Listed here are 18 crystals that contain lithium with their mean nearest-neighbour distance and Fermi velocity. The values were calculated with r2SCAN, using GPAW.

| crystal | structure | mean nearest-neighbour distance (Å) | mean Fermi velocity (×10⁵ m/s) |
|---|---|---|---|
| LiPdSn2 | Heusler | 2.92 | 8.27 |
| LiAlAg2 | P4/mmm | 2.72 | 12.85 |
| Li3In | Fm-3m | 2.88 | 8.96 |
| Li2Sn | antifluorite | 2.84 | 6.70 |
| LiMgAgSn | F-43m | 2.90 | 8.95 |
| LiPb | P4/mmm | 3.07 | 14.12 |
| LiBTe2 | R3m | 2.33 | 3.10 |
| LiGa2Au | Heusler | 2.74 | 11.24 |
| LiPt2Ge | Heusler | 2.62 | 6.48 |
| Li2Pd | P6/mmm | 2.53 | 8.97 |
| LiNi2Ge | Heusler | 2.44 | 4.83 |
| LiSb | P4/mmm | 3.12 | 13.79 |
| LiLu2Pt | Heusler | 2.97 | 3.33 |
| LiAlAg2 | Heusler | 2.72 | 12.76 |
| Li2LaIn | Heusler | 3.09 | 3.93 |
| LiAu2 | P6/mmm | 2.74 | 12.31 |
| Li2PtSb | F-43m | 2.74 | 8.51 |
| LiAl | Fd-3m | 2.75 | 5.30 |

The mean nearest-neighbour distance is largest for LiSb and smallest for LiBTe2, the two values being 3.12 Å and 2.33 Å. Across the table, the Fermi velocity does not follow the mean nearest-neighbour distance in any evident way.